Crystals of three elements: mean nearest-neighbour distance, Young's modulus and bulk modulus

We calculated mean nearest-neighbour distance, Young's modulus and bulk modulus for 10 crystals of three elements. All values come from SevenNet-l3i5+D3(BJ) calculations carried out in SevenNet.

```
crystal,mean nearest-neighbour distance (Å),Young's modulus (GPa),bulk modulus (GPa)
ScInN2 (C2/m),2.276,254.57,191.64
Sr3MgO4 (Pm-3m),2.500,150.19,93.52
AlIn2N3 (P3m1),2.027,154.98,144.28
HfGe5N8 (R-3m),1.945,309.52,205.92
Bi2Te2O (C2/m),2.837,29.24,46.49
ScNbCl8 (P2),2.357,16.76,11.18
AlInS3 (Cm),2.371,68.48,62.22
GdScO3 (Pnma),2.128,196.09,164.28
La3ScO6 (R3),2.213,118.55,113.02
ZrHfCl8 (P2),2.393,18.31,12.12
```

On the whole, bulk modulus and mean nearest-neighbour distance move in opposite directions here: where the bulk modulus is higher, the mean nearest-neighbour distance is mostly smaller. A departure from this pattern is seen for Sr3MgO4 and ScNbCl8. Their bulk moduli are 93.52 GPa and 11.18 GPa, so Sr3MgO4 has the higher bulk modulus, but the mean nearest-neighbour distances are 2.500 Å and 2.357 Å, so the mean nearest-neighbour distance of Sr3MgO4 is larger. In mean nearest-neighbour distance, the table spans from HfGe5N8, at 1.945 Å, up to Bi2Te2O, at 2.837 Å.